### Elastic constant C33, elastic constant C12 and mean nearest-neighbour distance for a set of crystals of space group P-6m2

The elastic constant C33, elastic constant C12 and mean nearest-neighbour distance in the following table are calculated values. They were obtained with MACE-MPA-0 in MACE for 11 crystals of space group P-6m2.

| crystal | C33 (GPa) | C12 (GPa) | mean nearest-neighbour distance (Å) |
|---|---|---|---|
| Tl3ICl2 | 32.80 | 16.8 | 3.34 |
| Mn2TeSe | 71.88 | 36.7 | 2.76 |
| Ca3TiAs2C | 82.97 | 62.5 | 2.63 |
| Fe3W3Sn2 | 213.49 | 134.6 | 2.60 |
| TaCo6W | 437.77 | 170.6 | 2.50 |
| CoRu7 | 579.32 | 186.0 | 2.63 |
| Nb4CrN5 | 695.74 | 206.3 | 2.20 |
| GaInPt4 | 279.70 | 216.3 | 2.64 |
| Co2Ni2SiGe | 349.86 | 221.1 | 2.33 |
| TaW4C5 | 834.01 | 293.4 | 2.20 |
| W2MoN3 | 932.95 | 370.4 | 2.17 |

Of all crystals in the table, Tl3ICl2 has the largest mean nearest-neighbour distance (3.34 Å), and W2MoN3 has the smallest mean nearest-neighbour distance (2.17 Å). On the whole, the mean nearest-neighbour distance falls as the elastic constant C33 rises: where the elastic constant C33 is higher, the mean nearest-neighbour distance is mostly smaller. CoRu7 and Co2Ni2SiGe go against this tendency. The elastic constant C33 is 579.32 GPa for CoRu7 and 349.86 GPa for Co2Ni2SiGe, so it is higher for CoRu7, but the mean nearest-neighbour distance of CoRu7 is larger: 2.63 Å compared with 2.33 Å.